Point defects in crystals that contain tantalum: defect formation energy and density of states near the Fermi level

The defect formation energy and density of states near the Fermi level of 9 point defects in crystals that contain tantalum follow. They were calculated with VASP, using r2SCAN.

| crystal | crystal structure | defect | defect formation energy (eV) | DOS within 0.4 eV of the Fermi level (states/eV per atom) |
|---|---|---|---|---|
| HfTaC2 | R-3m | Ta vacancy, cell of 27 atoms | 6.04 | 0.20 |
| TiTaSi4 | F222 | Si-on-Ta antisite, cell of 48 atoms | 5.09 | 0.32 |
| Ta2NbSi6 | C222 | Nb vacancy, cell of 35 atoms | 4.04 | 0.28 |
| Ta2BP | R-3m | Ta vacancy, cell of 27 atoms | 3.79 | 0.35 |
| TiTa3Nb2C3 | Cm | C vacancy (next to 1 Nb and 5 Ta), cell of 26 atoms | 3.07 | 0.47 |
| ZrTa4C5 | R-3m | C vacancy (site 2 of 3), cell of 39 atoms | 1.36 | 0.30 |
| TaCo4Ir | F-43m | Co vacancy, cell of 23 atoms | 1.23 | 0.97 |
| TaNbN | P31m | O interstitial, cell of 28 atoms | -1.62 | 0.39 |
| TaNbCN | P3m1 | N-on-C antisite, cell of 36 atoms | -2.15 | 0.47 |

In most cases a higher density of states near the Fermi level goes with a lower defect formation energy. This is a tendency, not a law. An exception: the Ta vacancy in Ta2BP has a higher density of states near the Fermi level than the C vacancy in ZrTa4C5 (0.35 states/eV per atom against 0.30 states/eV per atom). Its defect formation energy is higher all the same (3.79 eV against 1.36 eV). The Co vacancy in TaCo4Ir has the highest density of states near the Fermi level in the table, 0.97 states/eV per atom. The Ta vacancy in HfTaC2 has the lowest density of states near the Fermi level, 0.20 states/eV per atom.

We treat neutral defects only. The reference for exchanged atoms is the pure elements.